## Calculated defect formation energy, maximum shift of a host atom, maximum gap near the Fermi level and outward shift of the neighbours of tellurium vacancies

We calculated the defect formation energy, maximum shift of a host atom, maximum gap near the Fermi level and outward shift of the neighbours of 6 tellurium vacancies with LDA in CP2K 2026.2. The results are collected in the table below.

```json
[
  {"crystal": "Cd4Te3Se", "crystal structure": "R3m", "defect": "Te vacancy, −3% biaxial strain in the (111) plane, cell of 31 atoms", "defect formation energy (eV)": 1.7, "max. shift of a host atom (Å)": 0.813, "max. gap near the Fermi level (eV)": 1.058, "mean outward shift of neighbours (Å)": -0.43},
  {"crystal": "Cd5Te4Se", "crystal structure": "R3m", "defect": "Te vacancy (site 3 of 4), cell of 29 atoms", "defect formation energy (eV)": 2.6, "max. shift of a host atom (Å)": 0.891, "max. gap near the Fermi level (eV)": 0.442, "mean outward shift of neighbours (Å)": -0.45},
  {"crystal": "MoTe2", "crystal structure": "–", "defect": "Te vacancy, sheet, cell of 35 atoms", "defect formation energy (eV)": 2.6, "max. shift of a host atom (Å)": 0.206, "max. gap near the Fermi level (eV)": 0.855, "mean outward shift of neighbours (Å)": -0.09},
  {"crystal": "MgZn2Cd2Te5", "crystal structure": "R3m", "defect": "Te vacancy (next to 1 Mg and 3 Zn), cell of 29 atoms", "defect formation energy (eV)": 3.4, "max. shift of a host atom (Å)": 0.961, "max. gap near the Fermi level (eV)": 0.939, "mean outward shift of neighbours (Å)": -0.34},
  {"crystal": "BiSbTe2Se", "crystal structure": "R3m", "defect": "Te vacancy (site 2 of 4), cell of 29 atoms", "defect formation energy (eV)": 1.6, "max. shift of a host atom (Å)": 0.175, "max. gap near the Fermi level (eV)": 0.272, "mean outward shift of neighbours (Å)": -0.10},
  {"crystal": "As2Te3", "crystal structure": "C2/m", "defect": "Te vacancy (site 1 of 3), cell of 29 atoms", "defect formation energy (eV)": 1.6, "max. shift of a host atom (Å)": 0.131, "max. gap near the Fermi level (eV)": 0.282, "mean outward shift of neighbours (Å)": 0.08}
]
```

The Te vacancy in Cd4Te3Se has the largest maximum gap near the Fermi level, 1.058 eV. The Te vacancy in BiSbTe2Se has the smallest, 0.272 eV. When the crystals are compared by maximum shift of a host atom, those with a larger maximum shift of a host atom mostly also have a larger maximum gap near the Fermi level. The Te vacancy in Cd5Te4Se and the Te vacancy in Cd4Te3Se do not follow this tendency. The Te vacancy in Cd5Te4Se has the larger maximum shift of a host atom (0.891 Å against 0.813 Å), but its maximum gap near the Fermi level is smaller (0.442 eV against 1.058 eV). For the 3 crystals that contain cadmium, the mean maximum gap near the Fermi level is 0.813 eV, compared with 0.470 eV for the others. All defects here carry no charge. Their energies refer to atoms exchanged with the pure elements.